Computed effective electron mass, effective hole mass and mean nearest-neighbour distance for crystals of space group R3m

Here are the effective electron mass, effective hole mass and mean nearest-neighbour distance of 11 crystals of space group R3m, as obtained from PBE calculations with VASP 6.6.1.

| crystal | electron mass (mₑ) | hole mass (mₑ) | mean nearest-neighbour distance (Å) |
|---|---|---|---|
| RbAgIBr | 0.28 | 0.9 | 3.138 |
| Cs2SnI3Cl3 | 0.39 | 0.9 | 2.944 |
| Mg3HgTe4 | 0.09 | 0.2 | 2.827 |
| Al5Bi2Sb3 | 0.03 | 0.1 | 2.719 |
| Mg2AsI | 0.16 | 0.3 | 2.631 |
| SrMgSO | 0.30 | 0.6 | 2.512 |
| Mg5Se2S3 | 0.23 | 0.8 | 2.490 |
| Al3Ga4As4P3 | 0.10 | 0.2 | 2.420 |
| Mg2Zn3SeS4 | 0.18 | 0.6 | 2.401 |
| ZnS | 0.17 | 0.4 | 2.357 |
| LiBS2 | 0.49 | 0.8 | 1.972 |

There is no clear trend between the mean nearest-neighbour distance and the effective electron mass here. RbAgIBr has the largest mean nearest-neighbour distance in the table at 3.138 Å, and LiBS2 the smallest mean nearest-neighbour distance at 1.972 Å.